**Films that contain antimony: electron affinity and ionisation energy**

Calculations with PBEsol in GPAW gave the electron affinity and ionisation energy of 10 films that contain antimony. The table below shows the results. All structures were first relaxed with PBE. The values were then calculated on these structures.

```
crystal             crystal structure                     film  electron affinity (eV)  ionisation energy (eV)
BaCd2Sb2(10-11)                 P-3m1                    3.7 Å                    3.39                     4.1
Al10Ga5Sb6As9(100)                  –  10 Å, Sb at the surface                    4.39                     4.7
GaSb(110)                 zinc blende                   11.0 Å                    4.00                     4.4
In3SbAsP(100)                    Imm2                    6.6 Å                    4.41                     4.6
Al2GaSb2As(11-20)                P3m1                    4.3 Å                    3.52                     5.1
AlSb(110)                 zinc blende                   13.2 Å                    4.21                     4.9
Ga5Sb3P2(110)                       –   11 Å, P at the surface                    4.66                     4.8
Ga2SbAsP2(100)                   Imm2                    7.8 Å                    4.81                     4.8
Ga3Sb2P(010)                     Imm2                    6.3 Å                    4.80                     4.9
Ga5SbP4(100)                     Imm2                    8.0 Å                    4.08                     5.2
```

The lowest ionisation energy is found for BaCd2Sb2(10-11), with 4.1 eV. The highest is found for Ga5SbP4(100), with 5.2 eV. No clear link between the electron affinity and the ionisation energy appears in these data. Averaged over the 7 crystals that contain gallium, the ionisation energy is 4.8 eV. Averaged over the others, it is 4.5 eV.